Calculated density and volume per atom of crystals of space group P-1

This table contains 13 crystals of space group P-1. Their density and volume per atom were not taken from experiment but calculated with PBE in VASP 6.6.1. The column for the mean atomic mass is derived from the chemical formula of each crystal.

\begin{tabular}{lrrr}
\hline
crystal & density (g/cm³) & volume per atom (Å³) & mean atomic mass (u) \\
\hline
PdBiSb & 9.718 & 24.9 & 145.72 \\
Mo6PbSe4S4 & 6.599 & 20.6 & 81.80 \\
CsTlAs2F12 & 4.170 & 17.8 & 44.69 \\
CoCuAs4 & 6.594 & 17.7 & 70.36 \\
LaYN2 & 6.345 & 16.7 & 63.96 \\
Bi3SbO7 & 8.406 & 15.5 & 78.24 \\
NiPd2PtSi4 & 8.306 & 14.5 & 72.37 \\
TaNbRe2Si8 & 8.684 & 13.9 & 72.58 \\
YScN2 & 5.096 & 13.2 & 40.47 \\
Sr5P3O12 & 4.776 & 12.6 & 36.15 \\
MgWH2O5 & 4.327 & 12.4 & 32.24 \\
SiGeSn2O8 & 6.071 & 10.6 & 38.84 \\
YAl10InN12 & 4.699 & 9.4 & 26.73 \\
\hline
\end{tabular}

For most crystals in the table, a larger volume per atom is accompanied by a higher mean atomic mass. An exception to this tendency is CsTlAs2F12: its volume per atom is larger than that of TaNbRe2Si8 (17.8 Å³ against 13.9 Å³), yet its mean atomic mass is lower (44.69 u against 72.58 u). Of all entries, PdBiSb has the largest volume per atom, at 24.9 Å³, and YAl10InN12 the smallest, at 9.4 Å³. Averaged over the 4 crystals that contain oxygen, the volume per atom is 12.8 Å³. For the other crystals the average is 16.5 Å³.